# Table of density and maximum atomic spin moment for crystals that contain titanium

For 6 crystals that contain titanium, density and maximum atomic spin moment were calculated with PBEsol in GPAW and are given in the table. Unlike the other columns, the mean atomic mass followed directly from the formula.

```
crystal             density (g/cm³)  max. spin moment of an atom (μB)  mean atomic mass (u)
HfTiBr6 (Fm-3m)               4.219                               1.2                    88
ZrTiTa2O8 (Pmm2)              8.407                               0.6                    52
Ti2MnFe (P4/mmm)              6.791                               0.6                    52
Ce2TiAlO6 (P4/mmm)            6.685                               1.0                    45
Ti2CoNiO6 (R3)                5.178                               2.5                    31
Ti2NbVO8 (Cm)                 4.165                               1.4                    31
```

In density, the table spanned 4.165 g/cm³ (Ti2NbVO8) to 8.407 g/cm³ (ZrTiTa2O8). A tendency showed between density and maximum atomic spin moment: as one rose, the other mostly fell. Against this tendency, Ti2CoNiO6 had a higher density than HfTiBr6 (5.178 g/cm³ and 4.219 g/cm³) but a larger maximum atomic spin moment (2.5 μB and 1.2 μB).